Listed below are 12 point defects in crystals that contain arsenic with their maximum shift of a host atom and outward shift of the neighbours. All values were calculated with r2SCAN in the unnamed plane-wave code.

| crystal | crystal structure | defect | max. shift of a host atom (Å) | mean outward shift of neighbours (Å) |
|---|---|---|---|---|
| In5Sb2AsP2 | R3m | In vacancy (next to 1 P and 3 Sb), cell of 29 atoms | 0.56 | -0.4 |
| Al3As2P | P3m1 | P vacancy, cell of 23 atoms | 0.46 | -0.1 |
| In4AsP3 | P3m1 | In vacancy (site 4 of 4), cell of 31 atoms | 0.38 | -0.2 |
| Ga7Sb4As3 | Cm | Ga vacancy (site 4 of 7), cell of 27 atoms | 0.31 | -0.3 |
| Ca3Ag3SbAs2 | P-62m | Ca vacancy, cell of 26 atoms | 0.30 | 0.0 |
| Al3B2AsP4 | R3m | B-on-Al antisite (site 3 of 3), cell of 40 atoms | 0.27 | -0.2 |
| Tl3AsSe3 | R3m | Se-on-As antisite, cell of 28 atoms | 0.18 | 0.1 |
| AlInBiAs | Pm | In-on-Al antisite (site 1 of 2), cell of 32 atoms | 0.15 | 0.1 |
| In4SbAs2P | P3m1 | Sb-on-As antisite (site 1 of 2), cell of 32 atoms | 0.14 | 0.1 |
| LaAs | rock salt | La vacancy, cell of 31 atoms | 0.11 | 0.1 |
| BeSnAs2 | I-42d | As-on-Sn antisite, cell of 32 atoms | 0.05 | 0.0 |
| BAs | zinc blende | B vacancy, cell of 53 atoms | 0.02 | 0.0 |

The maximum shift of a host atom and the outward shift of the neighbours broadly run in opposite directions: the crystals with a larger maximum shift of a host atom mostly have a smaller outward shift of the neighbours. Against this tendency, the Se-on-As antisite in Tl3AsSe3 has a larger maximum shift of a host atom than the As-on-Sn antisite in BeSnAs2 (0.18 Å against 0.05 Å) and still a larger outward shift of the neighbours (0.1 Å against 0.0 Å). Likewise, the In-on-Al antisite in AlInBiAs does not follow the tendency when set beside the B vacancy in BAs. At 0.15 Å, its maximum shift of a host atom is larger than the 0.02 Å of the B vacancy in BAs, while its outward shift of the neighbours (0.1 Å) is larger than that of the B vacancy in BAs (0.0 Å). Of all crystals listed, the In vacancy in In5Sb2AsP2 has the largest maximum shift of a host atom, at 0.56 Å, and the B vacancy in BAs the smallest, at 0.02 Å. For the 5 crystals that contain phosphorus, the mean maximum shift of a host atom is 0.36 Å. For the remaining ones, it is 0.16 Å.